## Minimum direct gap, elastic constant C12 and Young's modulus calculated for crystals that contain copper

For 9 crystals that contain copper, the minimum direct gap, elastic constant C12 and Young's modulus were obtained from PBEsol calculations in VASP 6.6.1 and are collected in the following table.

```
crystal	structure	minimum direct gap (eV)	C12 (GPa)	Young's modulus (GPa)
CuBO2	I-42d	0.928	181.28	207.2
ScInCu2O4	P-3m1	1.063	74.98	113.6
ScInCu2O4	R-3m	1.061	75.17	113.5
Al3CuAs2S2	P-4m2	1.144	36.67	94.3
Cu2HgSiS4	I-42m	0.501	74.89	81.0
Cu2CN2	I4/mmm	1.270	76.69	72.7
ScGaCu2S4	I-42m	1.186	89.14	46.4
Li2CuBr3	P-3m1	2.045	28.83	38.8
Li2CuI3	P-3m1	1.836	25.06	36.4
```

Of all entries, CuBO2 shows the highest Young's modulus (207.2 GPa) and Li2CuI3 the lowest (36.4 GPa). In most cases, the minimum direct gap is smaller where the Young's modulus is higher.

A deviation is observed for ScInCu2O4 (P-3m1) compared with Cu2HgSiS4. Its Young's modulus is higher (113.6 GPa against 81.0 GPa), but its minimum direct gap (1.063 eV) is larger than that of Cu2HgSiS4 (0.501 eV). A mean Young's modulus of 144.8 GPa is obtained for the 3 crystals that contain oxygen, and one of 61.6 GPa for the remaining crystals.